**Crystals of space group P-4m2: effective hole mass and band gap**

This table holds effective hole mass and band gap of 10 crystals of space group P-4m2. None of it is measured. I calculated everything with WC in FLEUR MaX-R8.1. All structures had been relaxed with PBEsol first. The mean atomic mass is not computed. I derived it from the formula.

```
crystal    hole mass (mₑ)  mean atomic mass (u)  band gap (eV)
Cd2TeSe             0.113                 107.8          0.394
NaLiHgTe2           0.169                  97.1          0.320
InAlSb2             0.075                  96.3          0.446
Cd2SeS              0.199                  84.0          0.651
MgHgS2              0.339                  72.3          1.050
Ga2AsP              0.139                  61.3          0.998
LuNbO4              1.439                  55.3          1.395
Al2SbP              0.236                  51.7          0.545
YAlN2               1.145                  36.0          0.788
ZnBeS2              0.434                  34.6          2.932
```

ZnBeS2 has the largest band gap in the table, 2.932 eV. NaLiHgTe2 has the smallest, 0.320 eV. The band gap and the mean atomic mass tend to move in opposite directions here. One exception: MgHgS2 has a larger band gap than Al2SbP, 1.050 eV against 0.545 eV, but its mean atomic mass is higher, 72.3 u against 51.7 u.